Below are 8 crystals that contain bromine with their band gaps, as calculated in Elk 10.4.9 with PBEsol. These calculations start from structures that had already been relaxed with r2SCAN. The mean atomic mass column is taken from the formula rather than from the calculations.

```
crystal                     mean atomic mass (u)  band gap (eV)
KBr (rock salt)                             59.5           4.27
NaBr (rock salt)                            51.4           4.05
AgBr (rock salt)                            93.9           0.50
Mg2SnPBr3 (P4/mmm)                          62.6           0.00
CsSnBr3 (cubic perovskite)                  98.3           0.42
LiBr (rock salt)                            43.4           4.87
Li6BrClO2 (P4/mmm)                          18.9           4.50
CsHgBr3 (cubic perovskite)                 114.6           0.00
```

The band gap shows no steady trend as we step down the group: LiBr 4.87 eV, NaBr 4.05 eV, KBr 4.27 eV. On the whole, the band gap and the mean atomic mass move in opposite directions: a larger band gap tends to come with a lower mean atomic mass. CsSnBr3 and Mg2SnPBr3 do not follow this. The band gap of CsSnBr3 is larger (0.42 eV versus 0.00 eV), but its mean atomic mass of 98.3 u is higher than the 62.6 u of Mg2SnPBr3. Keep in mind that PBEsol tends to give band gaps smaller than the measured values.